**Maximum zone-centre phonon frequency without LO shift, Grüneisen parameter and linear thermal expansion coefficient at 300 K, crystals that contain lithium**

For 10 crystals that contain lithium, maximum zone-centre phonon frequency without LO shift, Grüneisen parameter and linear thermal expansion coefficient at 300 K as calculated with PBEsol using Quantum ESPRESSO.

```
crystal                max. phonon at Γ, no LO shift (cm⁻¹)  Grüneisen parameter at 300 K  linear thermal expansion at 300 K (×10⁻⁶/K)
LiNbO2 (P6_3/mmc)                                       706                          1.57                                        11.01
LiIr (WC type)                                          451                          1.53                                        10.11
LiPt (WC type)                                          435                          1.55                                        11.70
LiAl2Pd (Heusler)                                       434                          1.75                                        13.34
KLiS (P4/nmm)                                           409                          1.36                                        26.49
LiAlAu2 (Heusler)                                       381                          2.37                                        17.55
LiAl (Fd-3m)                                            370                          1.33                                        20.43
RbLiSe (P4/nmm)                                         357                          1.35                                        28.67
LiInGe (half-Heusler)                                   260                          1.31                                        16.68
LiBr (rock salt)                                        180                          1.92                                        43.88
```

Crystals with a larger linear thermal expansion coefficient at 300 K mostly have a lower maximum zone-centre phonon frequency without LO shift. For KLiS the linear thermal expansion coefficient at 300 K is larger than for LiInGe (26.49 ×10⁻⁶/K, 16.68 ×10⁻⁶/K), but the maximum zone-centre phonon frequency without LO shift is higher (409 cm⁻¹, 260 cm⁻¹). Maximum zone-centre phonon frequency without LO shift ranges from 180 cm⁻¹ for LiBr to 706 cm⁻¹ for LiNbO2.